## Calculated work function and surface energy for films with (311) faces

This entry records work function and surface energy for 14 films with (311) faces. None of the values are measured: each comes from an r2SCAN calculation in VASP.

```
crystal,crystal structure,film,work function (eV),surface energy (J/m²)
Mg(311),fcc,8.1 Å,3.69,0.79
Ag(311),fcc,7.3 Å,4.15,1.04
Mg2Si(311),antifluorite,5.7 Å,4.36,1.33
NiSi2(311),fluorite,19.5 Å,4.96,1.41
Al2Pd(311),antifluorite,8.9 Å,4.36,1.70
Pd(311),fcc,5.8 Å,4.92,1.80
Cu3Pd(311),Cu3Au type,5.5 Å,4.54,1.81
Pt(311),fcc,5.9 Å,5.99,1.81
Al2Pt(311),antifluorite,14.2 Å,4.42,1.85
Cu3Pt(311),Cu3Au type,6.6 Å,4.81,1.92
Fe3Pt(311),Cu3Au type,4.4 Å,4.53,2.20
SrB6(311),Pm-3m,6.3 Å,3.65,2.51
Ta(311),bcc,3.5 Å,4.01,2.85
Ir(311),fcc,13.9 Å,5.30,3.12
```

No obvious pattern links the surface energy of these crystals to their work function. Surface energy runs from 0.79 J/m² for Mg(311) up to 3.12 J/m² for Ir(311).